Computed change in volume per atom and distance to the site's neighbours for a set of point defects in crystals that contain niobium

Here we compare 10 point defects in crystals that contain niobium in terms of their change in volume per atom and distance to the site's neighbours. The values were computed with PET-MAD-S 1.6, using UPET.

```
crystal    crystal structure                                                               defect  change in volume (%)  mean distance to neighbours (Å)
Nb2WCN2                 P3m1                                           Se-doped, cell of 24 atoms                  4.79                            2.412
TaNbC2                  R-3m                                           Si-doped, cell of 28 atoms                  3.52                            2.449
NbWC2                  P-6m2                                            P-doped, cell of 32 atoms                  3.18                            2.387
NbWMo                   P3m1                                                             16.7% Ag                  0.52                            2.834
NbMo3C2N2               P3m1  O-doped, +1.2% biaxial strain in the (0001) plane, cell of 32 atoms                  0.20                            2.287
TaNb3AsP3               Pmm2                                                              8.33% S                 −0.17                            2.544
TaNbAsP                 Imm2                                           Si-doped, cell of 36 atoms                 −0.22                            2.589
HfTiNbC3                P3m1                                                              16.7% N                 −0.55                            2.288
Ta3NbC4                Pm-3m                                            V-doped, cell of 32 atoms                 −1.22                            2.160
NbAs                  I4_1md                                                               25% Mo                 −2.14                            2.596
```

The change in volume per atom spans a range from −2.14 % for NbAs with 25% Mo to 4.79 % for Se-doped Nb2WCN2. No clear connection between the change in volume per atom and the distance to the site's neighbours emerges from these data. If we separate out the 3 crystals that contain tungsten, their mean change in volume per atom comes to 2.83 %, while the rest average −0.08 %.